# Calculated ionisation energy and minimum direct gap for a set of films that contain cadmium

Quantum ESPRESSO 7.5 calculations with PBEsol give the ionisation energy and minimum direct gap of the 9 films that contain cadmium listed here.

| crystal | crystal structure | film | ionisation energy (eV) | minimum direct gap (eV) |
|---|---|---|---|---|
| CdPbTeSe(11-20) | R3m | 4.3 Å | 5.1 | 1.900 |
| CdTe(11-20) | wurtzite | 11.5 Å | 5.3 | 1.470 |
| ZnCdO2(11-20) | R3m | 8.4 Å | 5.7 | 0.754 |
| Zn2Cd2TeSe3(010) | Cm | 4.2 Å | 5.8 | 2.388 |
| BaCd2Sb2(10-11) | P-3m1 | 11.0 Å | 3.8 | 0.750 |
| CdHgTeSe(11-20) | P3m1 | 8.9 Å | 5.4 | 0.982 |
| MgCd4Se5(100) | I-4m2 | 4.3 Å | 5.8 | 1.985 |
| CdAs(001) | Pbca | 8.0 Å | 4.7 | 0.779 |
| CdF2(111) | fluorite | 9.3 Å | 8.3 | 3.363 |

The minimum direct gap ranges from 0.750 eV for BaCd2Sb2(10-11) to 3.363 eV for CdF2(111). A larger minimum direct gap tends to go with a higher ionisation energy. CdPbTeSe(11-20) and ZnCdO2(11-20) run against this trend. The minimum direct gap of CdPbTeSe(11-20) is larger (1.900 eV against 0.754 eV), but its ionisation energy is lower (5.1 eV against 5.7 eV). ZnCdO2(11-20) and BaCd2Sb2(10-11) have nearly the same minimum direct gap (0.754 eV and 0.750 eV) but clearly different ionisation energies (5.7 eV and 3.8 eV).